Crystals of space group C222 that contain oxygen: formation energy and maximum atomic spin moment

In the table, 7 crystals of space group C222 that contain oxygen are given with their formation energy and maximum atomic spin moment, which were obtained from PBEsol calculations in Quantum ESPRESSO 7.5. Mean atomic masses are taken from the formulas and are not results of the calculations.

| crystal | mean atomic mass (u) | formation energy (eV/atom) | max. spin moment of an atom (μB) |
|---|---|---|---|
| Ti3VO8 | 26.88 | -2.9466 | 0.7 |
| Hf2TiVO8 | 48.65 | -3.1350 | 0.8 |
| Hf3VO8 | 59.53 | -3.2475 | 0.8 |
| ZrHfV2O8 | 41.63 | -2.9041 | 0.8 |
| Ti2NbVO8 | 30.63 | -2.8440 | 1.2 |
| Ti2VWO8 | 38.21 | -2.6330 | 1.3 |
| TiNb2VO8 | 34.38 | -2.7133 | 1.6 |

- The maximum atomic spin moment of TiNb2VO8, 1.6 μB, is the largest value in the table. At the other end, 0.7 μB is obtained for Ti3VO8.
- When the crystals are compared by maximum atomic spin moment, those with the larger values are mostly found to have a higher formation energy too.
- An exception is found for Hf3VO8 and Ti3VO8: the maximum atomic spin moment of Hf3VO8 is larger (0.8 μB against 0.7 μB), yet its formation energy is lower (-3.2475 eV/atom against -2.9466 eV/atom).
- Among the listed crystals, 3 contain hafnium. Their mean maximum atomic spin moment is 0.8 μB, against 1.2 μB for the others.